Below we give the lattice parameter a and Young's modulus for 11 crystals of space group P-43m that contain tellurium, as calculated with PBEsol in the unnamed plane-wave code.

```
crystal   a (Å)  Young's modulus (GPa)
Be4Te3O   5.169                    117
Zn4TeSe3  5.745                     71
TaCu3Te4  5.858                     59
Zn4Te3Se  5.961                     65
Hg4TeS3   6.037                     38
Zn3CdTe4  6.172                     54
Hg4Te3S   6.354                     32
MnCd3Te4  6.414                     36
Cd3HgTe4  6.494                     38
Hg3PbTe4  6.692                     12
Na3VTe4   7.501                      4
```

The lattice parameter a and the Young's modulus run in opposite directions: where the lattice parameter a is larger, the Young's modulus is usually lower. One exception is Cd3HgTe4: its lattice parameter a is larger than that of Hg4Te3S (6.494 Å against 6.354 Å), yet its Young's modulus is higher (38 GPa against 32 GPa).